## Table of lattice parameter a and density for crystals of space group P3m1 that contain hydrogen

Using UPET 0.3.1 and PET-OMAD-S, we calculated the lattice parameter a and density for 9 crystals of space group P3m1 that contain hydrogen, and the table shows the results. Unlike the other properties, the mean atomic mass needs no calculation beyond simple arithmetic, since it comes straight from the formula.

```
crystal,mean atomic mass (u),a (Å),density (g/cm³)
Sr2PH,52,4.3709,2.99
BaGaSnH,82,4.5347,5.86
NaAgB2H8,13,4.3516,1.98
KAgB2H8,15,4.4206,1.91
CuAgB2H8,17,4.0417,3.10
RbGaSbH,69,4.3618,4.50
BaAlGeH,59,4.3326,4.76
BaGaSiH,59,4.2607,4.90
SrGaGeH,58,4.1976,5.17
```

In this set, the lattice parameter a does not follow the mean atomic mass in any obvious way. No crystal in the table exceeds the lattice parameter a of BaGaSnH, at 4.5347 Å, and none falls below that of CuAgB2H8, at 4.0417 Å.